This table summarizes change in volume per atom and distance to the site's neighbours of 6 point defects in crystals that contain silver, as computed at the N12 level with VASP.

| crystal | crystal structure | defect | change in volume (%) | mean distance to neighbours (Å) |
|---|---|---|---|---|
| InAgO2 | R-3m | Hg-doped, cell of 28 atoms | 1.484 | 2.34 |
| AlAgO2 | P6_3/mmc | Ga-doped, cell of 32 atoms | 1.238 | 1.97 |
| Ag3PS4 | Pmn2_1 | Sb-doped, cell of 32 atoms | 1.028 | 2.51 |
| InAgSe2 | R-3m | Hg-doped, cell of 28 atoms | -0.145 | 2.86 |
| AgBiTe2 | R-3m | Sb-doped, cell of 28 atoms | -0.604 | 3.01 |
| MgAg2SnTe4 | I-42m | Zn-doped, cell of 40 atoms | -0.803 | 2.69 |

The data show a tendency for change in volume per atom to be smaller where distance to the site's neighbours is larger. Compared with Ga-doped AlAgO2, Hg-doped InAgO2 has a larger distance to the site's neighbours (2.34 Å versus 1.97 Å) and yet a larger change in volume per atom (1.484 % versus 1.238 %).